**Crystals that contain oxygen: calculated minimum direct gaps**

Using FLEUR MaX-R8.1 at the WC level, I obtained the minimum direct gaps for 8 crystals that contain oxygen, as tabulated below. All structures were relaxed with LDA prior to the calculations reported here. Note on the mass column: these values follow from the formulas and were not computed.

| crystal | structure | minimum direct gap (eV) | mean atomic mass (u) |
|---|---|---|---|
| YTaO4 | P-4m2 | 2.887 | 55.6 |
| La2GaInO6 | R-3 | 3.661 | 55.8 |
| Ba2TaBiO6 | Fm-3m | 2.473 | 76.1 |
| LiGaO2 | P6_3/mmc | 3.053 | 27.2 |
| SnO2 | Fd-3m | 2.018 | 50.2 |
| Ba2TaSbO6 | Fm-3m | 1.619 | 67.3 |
| Ba2TaAsO6 | Fm-3m | 2.220 | 62.7 |
| Ba2ZrTiO6 | Fm-3m | 2.435 | 51.0 |

Within this table, the minimum direct gap and the mean atomic mass appear to be unrelated. Averaged over the 4 crystals that contain barium, the minimum direct gap is 2.187 eV. The remaining crystals average 2.905 eV. Of all entries, La2GaInO6 has the largest minimum direct gap (3.661 eV) and Ba2TaSbO6 the smallest (1.619 eV).